For 7 crystals that contain sulfur, r2SCAN (shifted to the B3LYP gap) calculations in VASP yield the median optical transition energy, extinction coefficient at 589 nm, reflectance at 589 nm and onset of strong absorption shown in the table.

| crystal | median optical transition energy (eV) | extinction coefficient at 589 nm | reflectance at 589 nm (%) | onset of absorption above 10 per μm (eV) |
|---|---|---|---|---|
| In4Cu4Se7S (Imm2) | 5.368 | 0.4 | 25.55 | 2.234 |
| In4Cu4Se5S3 (Imm2) | 5.577 | 0.3 | 24.43 | 2.354 |
| CuBSeS (I2_12_12_1) | 7.051 | 0.0 | 22.32 | 4.102 |
| CuBSeS (P-4) | 7.090 | 0.0 | 22.20 | 4.150 |
| In4Cu4SeS7 (Imm2) | 6.221 | 0.3 | 21.86 | 2.668 |
| CuInS2 (P-4m2) | 6.374 | 0.3 | 21.14 | 2.741 |
| CuBS2 (I-42d) | 7.673 | 0.0 | 20.92 | 4.466 |

In4Cu4Se7S tops the table in reflectance at 589 nm with 25.55 %. CuBS2 sits at the bottom with 20.92 %. A higher reflectance at 589 nm usually goes with a lower onset of strong absorption in this set. The trend fails for CuBSeS (I2_12_12_1) against In4Cu4SeS7: CuBSeS (I2_12_12_1) leads in reflectance at 589 nm (22.32 % against 21.86 %), but its onset of strong absorption is higher (4.102 eV against 2.668 eV).